Using SevenNet with SevenNet-0, surface energy and mean nearest-neighbour distance were calculated for 13 films with (0001) faces. The table gives the results.

| crystal | crystal structure | film | surface energy (J/m²) | mean nearest-neighbour distance (Å) |
|---|---|---|---|---|
| Ni2O3(0001) | R-3c | 4.4 Å | 0.73 | 1.86 |
| TiCoO3(0001) | R-3 | 4.7 Å | 0.60 | 1.91 |
| Gd2O3(0001) | P-3m1 | 11.7 Å | 0.79 | 2.33 |
| FeCo2(0001) | P-3m1 | 12.1 Å | 1.29 | 2.38 |
| Co3Ru(0001) | P6_3/mmc | 8.0 Å | 1.88 | 2.49 |
| NbCo3(0001) | P6_3/mmc | 8.3 Å | 1.68 | 2.50 |
| Al3Pd2(0001) | P-3m1 | 10.4 Å | 1.23 | 2.55 |
| Cu(0001) | hcp | 22.7 Å | 1.30 | 2.56 |
| Nb2Mn(0001) | P-3m1 | 14.2 Å | 2.21 | 2.61 |
| K2O(0001) | P-3 | 13.6 Å | -0.20 | 2.65 |
| TaGe2(0001) | P6_222 | 9.0 Å | 1.09 | 2.65 |
| Re(0001) | P6_3/mmc | 15.7 Å | 2.18 | 2.72 |
| ScCd3(0001) | P6_3/mmc | 4.9 Å | 0.69 | 3.07 |

Of all entries, Nb2Mn(0001) has the highest surface energy (2.21 J/m²) and K2O(0001) the lowest (-0.20 J/m²). Plotted against each other, mean nearest-neighbour distance and surface energy show no clear pattern for these crystals. Averaged over the 4 crystals that contain oxygen, the surface energy is 0.48 J/m², against 1.51 J/m² for the rest. For Nb2Mn(0001) the mean nearest-neighbour distance is 2.61 Å and for TaGe2(0001) it is 2.65 Å, nearly equal. The surface energy, however, is 2.21 J/m² for Nb2Mn(0001) and 1.09 J/m² for TaGe2(0001).